These are calculated values, not measured ones: Young's modulus and bulk modulus for 17 crystals of space group P6_3/mmc, computed with PET-OMAD-S using UPET 0.3.1. Unlike the other columns, the mean atomic mass comes from the formula, not from the calculations.

```json
[
  {"crystal": "Ti2Al3C4", "Young's modulus (GPa)": 342.1, "mean atomic mass (u)": 25, "bulk modulus (GPa)": 197.5},
  {"crystal": "Ti3SiC2", "Young's modulus (GPa)": 318.8, "mean atomic mass (u)": 33, "bulk modulus (GPa)": 181.6},
  {"crystal": "AlW4C3", "Young's modulus (GPa)": 262.9, "mean atomic mass (u)": 100, "bulk modulus (GPa)": 242.5},
  {"crystal": "NaNbO2", "Young's modulus (GPa)": 230.1, "mean atomic mass (u)": 37, "bulk modulus (GPa)": 148.4},
  {"crystal": "MgO", "Young's modulus (GPa)": 150.3, "mean atomic mass (u)": 20, "bulk modulus (GPa)": 128.4},
  {"crystal": "LiO", "Young's modulus (GPa)": 132.0, "mean atomic mass (u)": 11, "bulk modulus (GPa)": 77.2},
  {"crystal": "SrCuP", "Young's modulus (GPa)": 116.8, "mean atomic mass (u)": 61, "bulk modulus (GPa)": 67.5},
  {"crystal": "CaGa2P2", "Young's modulus (GPa)": 111.8, "mean atomic mass (u)": 48, "bulk modulus (GPa)": 66.5},
  {"crystal": "LiZn3", "Young's modulus (GPa)": 89.6, "mean atomic mass (u)": 51, "bulk modulus (GPa)": 65.8},
  {"crystal": "LaSiGe", "Young's modulus (GPa)": 79.7, "mean atomic mass (u)": 80, "bulk modulus (GPa)": 72.9},
  {"crystal": "BaAgSb", "Young's modulus (GPa)": 65.3, "mean atomic mass (u)": 122, "bulk modulus (GPa)": 40.8},
  {"crystal": "SrAl2Bi2", "Young's modulus (GPa)": 58.1, "mean atomic mass (u)": 112, "bulk modulus (GPa)": 38.1},
  {"crystal": "GaSn2N", "Young's modulus (GPa)": 55.3, "mean atomic mass (u)": 80, "bulk modulus (GPa)": 60.4},
  {"crystal": "TiGe", "Young's modulus (GPa)": 51.9, "mean atomic mass (u)": 60, "bulk modulus (GPa)": 89.1},
  {"crystal": "BaMg2", "Young's modulus (GPa)": 26.5, "mean atomic mass (u)": 62, "bulk modulus (GPa)": 20.6},
  {"crystal": "Mg2Ag", "Young's modulus (GPa)": 26.0, "mean atomic mass (u)": 52, "bulk modulus (GPa)": 42.3},
  {"crystal": "K3P", "Young's modulus (GPa)": 16.9, "mean atomic mass (u)": 37, "bulk modulus (GPa)": 14.2}
]
```

There is a tendency for the Young's modulus to be higher where the bulk modulus is higher. Compare TiGe with LiZn3: at 89.1 GPa against 65.8 GPa, the bulk modulus of TiGe is higher, while its Young's modulus of 51.9 GPa is lower than the 89.6 GPa of LiZn3. Of these crystals, 3 contain carbon. Their mean bulk modulus is 207.2 GPa, while the others have a mean of 66.6 GPa. The bulk modulus ranges from 14.2 GPa for K3P up to 242.5 GPa for AlW4C3.